The table below lists densities of states near the Fermi level for 17 crystals of three elements. These are calculated values, obtained with WC using FLEUR MaX-R8.1. All structures used here come from an earlier relaxation with r2SCAN. Unlike the other columns, the mean atomic mass does not depend on the calculations. It is given by the formula.

```
crystal            mean atomic mass (u)  DOS within 0.2 eV of the Fermi level (states/eV per atom)
HfTi5Ge4 (P4/m)                   70.83                                                      0.848
SrFe2As2 (I4/mmm)                 69.83                                                      0.621
Ti4CN2 (I4/mmm)                   33.07                                                      0.605
TiMoSi4 (Amm2)                    42.69                                                      0.558
HfTaIr6 (Fm-3m)                  189.09                                                      0.536
TaW2Mo (Pmmm)                    161.15                                                      0.413
CoPtSi2 (P2_1)                    77.55                                                      0.391
Al4Ni3Pt (Cmmm)                   59.89                                                      0.381
BaMgGa3 (I-4m2)                   74.16                                                      0.364
LaPd2As2 (I4/mmm)                100.32                                                      0.336
Ir3Pb2Se2 (R-3m)                 164.14                                                      0.318
InCu6Sn (Fm-3m)                   76.85                                                      0.287
TiTa2Si6 (C222)                   64.25                                                      0.244
InCu4Sn (F-43m)                   81.29                                                      0.234
NiIrSi4 (R-3m)                    60.54                                                      0.223
NbVN2 (P-6m2)                     42.97                                                      0.171
Mo3Si4Ge2 (Fmm2)                  60.61                                                      0.102
```

I could not see any consistent connection between the mean atomic masses and the densities of states near the Fermi level in this set. The mean atomic mass is almost identical for TiMoSi4 (42.69 u) and NbVN2 (42.97 u), while the density of states near the Fermi level is quite different: 0.558 states/eV per atom against 0.171 states/eV per atom. HfTi5Ge4 has the highest density of states near the Fermi level, at 0.848 states/eV per atom, while Mo3Si4Ge2 has the lowest, at 0.102 states/eV per atom. The mean density of states near the Fermi level is 0.564 states/eV per atom for the 4 crystals that contain titanium and 0.337 states/eV per atom for all the others.